This section collects band gaps for 8 crystals that contain oxygen. The values are results of AM05 calculations carried out with Elk. The geometries were taken from an earlier relaxation with PBEsol. The mean atomic mass listed in the table is not a calculated result. It follows directly from the chemical formula.

| crystal | structure | band gap (eV) | mean atomic mass (u) |
|---|---|---|---|
| MgO | wurtzite | 3.5 | 20.15 |
| Ca2TiPbO6 | Fm-3m | 2.2 | 43.12 |
| Na2O | antifluorite | 2.1 | 20.66 |
| K2O | antifluorite | 2.0 | 31.40 |
| AlCuO2 | P6_3/mmc | 2.0 | 30.63 |
| K2TaNbO6 | Fm-3m | 1.8 | 44.80 |
| SnO2 | Fd-3m | 1.6 | 50.24 |
| NaSbO2 | P4mm | 1.1 | 44.19 |

The mean atomic mass and the band gap tend to move in opposite directions: a higher mean atomic mass usually comes with a smaller band gap. Against this trend, Ca2TiPbO6 has a higher mean atomic mass than AlCuO2 (43.12 u versus 30.63 u), and still the band gap of Ca2TiPbO6 is larger: 2.2 eV against 2.0 eV. Of all entries, NaSbO2 shows the smallest band gap, 1.1 eV, and MgO the largest, 3.5 eV.